Computed density of states near the Fermi level and work function of films that contain tungsten

For 6 films that contain tungsten, the density of states near the Fermi level and work function were calculated with PBEsol in Quantum ESPRESSO and collected in the table below.

```
crystal         crystal structure                     film  DOS within 0.2 eV of the Fermi level (states/eV per atom)  work function (eV)
Cs2WCl6(110)                Fm-3m                    3.6 Å                                                       1.74               3.994
TiV2W(110)                Heusler                    4.3 Å                                                       1.66               4.492
WGe2(001)                  I4/mmm                   16.4 Å                                                       0.63               4.572
NbWSi2Ge2(100)                  –   8 Å, Ge at the surface                                                       0.59               4.414
Ga5W2(100)                      –  14 Å, Ga at the surface                                                       0.54               4.676
WSnO4(100)                   Cmmm                   13.6 Å                                                       0.26               6.119
```

The highest density of states near the Fermi level in the table belonged to Cs2WCl6(110) (1.74 states/eV per atom), the lowest to WSnO4(100) (0.26 states/eV per atom). A larger work function tended to go with a lower density of states near the Fermi level in this table. An example that did not follow was TiV2W(110) against NbWSi2Ge2(100). The work function was 4.492 eV for TiV2W(110) and 4.414 eV for NbWSi2Ge2(100), yet the density of states near the Fermi level of TiV2W(110) (1.66 states/eV per atom) was higher than that of NbWSi2Ge2(100) (0.59 states/eV per atom). A close match in work function (4.492 eV for TiV2W(110), 4.572 eV for WGe2(001)) did not carry over to the density of states near the Fermi level, which was 1.66 states/eV per atom and 0.63 states/eV per atom respectively.